### The defect formation energy and outward shift of the neighbours of point defects in crystals that contain nickel

Quantum ESPRESSO was used to compute the defect formation energy and outward shift of the neighbours of 16 point defects in crystals that contain nickel with PBEsol. The table collects the results.

```
crystal	crystal structure	defect	defect formation energy (eV)	mean outward shift of neighbours (Å)
LaMgNi4	F-43m	La vacancy, cell of 23 atoms	2.79	-0.16
NiO	R-3m	O vacancy, cell of 27 atoms	2.31	-0.13
CdNiO2	R-3m	O vacancy, cell of 31 atoms	2.51	-0.09
ZrNi2	cubic Laves	Ni-on-Zr antisite, cell of 24 atoms	-1.61	-0.05
Ni6SiGe	P4/mmm	Ni vacancy (next to 8 Ni and 4 Si), cell of 31 atoms	1.66	-0.04
NiPt	P4/mmm	Ni vacancy, cell of 31 atoms	1.16	-0.02
NiRu	R-3m	Ni-on-Ru antisite, cell of 32 atoms	-0.67	-0.02
MnFeCo3Ni3	R-3m	Fe-on-Mn antisite, cell of 32 atoms	-0.27	-0.01
Be4NiSi	F-43m	Be-on-Si antisite, cell of 24 atoms	-0.86	-0.01
YNi2Si2	I4/mmm	Y vacancy, cell of 24 atoms	5.05	0.00
CoNi	R-3m	Ni-on-Co antisite, cell of 32 atoms	-0.07	0.00
ZrZnNi4	F-43m	Zr-on-Zn antisite, cell of 24 atoms	-0.05	0.02
TiBeNi2	P4/mmm	Be-on-Ni antisite, cell of 32 atoms	0.71	0.03
Al5Ni2	P6_3/mmc	Al-on-Ni antisite (12-fold site), cell of 28 atoms	2.69	0.05
Ti2Ni	antifluorite	Ni-on-Ti antisite, cell of 24 atoms	-0.36	0.11
Zr2NiPdSn2	R3m	Sn-on-Ni antisite, cell of 24 atoms	4.15	0.21
```

Does the defect formation energy follow the outward shift of the neighbours here? Not in any clear way. Group the crystals by whether they contain zirconium. The 3 that do have a mean outward shift of the neighbours of 0.06 Å. The others have −0.02 Å. The defects are neutral. Their energies are for atoms exchanged with the pure elements.